This table holds calculated mean nearest-neighbour distance and density for 15 crystals that contain cobalt. The calculations used SevenNet-0 and were run in SevenNet. Mean atomic masses are given from the formula and are not calculation results.

| crystal | structure | mean nearest-neighbour distance (Å) | density (g/cm³) | mean atomic mass (u) |
|---|---|---|---|---|
| Fe2CoPt3Rh2 | Pmm2 | 2.65 | 14.485 | 120.2 |
| CoNi2Pt | Pmm2 | 2.53 | 12.684 | 92.8 |
| Co3Pd | P-6m2 | 2.50 | 9.545 | 70.8 |
| CoNiCu4Sn2 | C2/m | 2.58 | 9.154 | 76.2 |
| Mn2CoNi | P2/m | 2.43 | 8.868 | 56.9 |
| Ta2CoO6 | P4_2/mnm | 2.01 | 8.086 | 57.4 |
| Al8Co3Cu3Pt2 | Pmm2 | 2.53 | 7.722 | 60.8 |
| Ga3CoCu | P3m1 | 2.43 | 7.613 | 66.3 |
| Ca2CoReO6 | I4/m | 2.03 | 5.841 | 42.1 |
| Al2Co2NiCu | P-4m2 | 2.36 | 5.700 | 49.0 |
| Co2NiSi6 | I4/mmm | 2.32 | 4.901 | 38.3 |
| Li3Co2CuO6 | C2/m | 1.97 | 4.836 | 24.9 |
| Na2CoNiO4 | P-3m1 | 2.12 | 4.481 | 28.5 |
| CoF2 | P4_2/mnm | 2.05 | 4.422 | 32.3 |
| K2CoAgF6 | Fm-3m | 2.15 | 3.917 | 35.9 |

The largest mean nearest-neighbour distance is found for Fe2CoPt3Rh2, with 2.65 Å. The smallest is found for Li3Co2CuO6, with 1.97 Å. The mean atomic mass and the mean nearest-neighbour distance tend to increase together in this table. An exception: Ta2CoO6 has a higher mean atomic mass than Co2NiSi6 (57.4 u against 38.3 u), yet its mean nearest-neighbour distance of 2.01 Å is smaller than the 2.32 Å of Co2NiSi6. The same happens for Ca2CoReO6 and Na2CoNiO4. Of the two, Ca2CoReO6 has the higher mean atomic mass (42.1 u vs. 28.5 u). Its mean nearest-neighbour distance is still smaller (2.03 Å vs. 2.12 Å).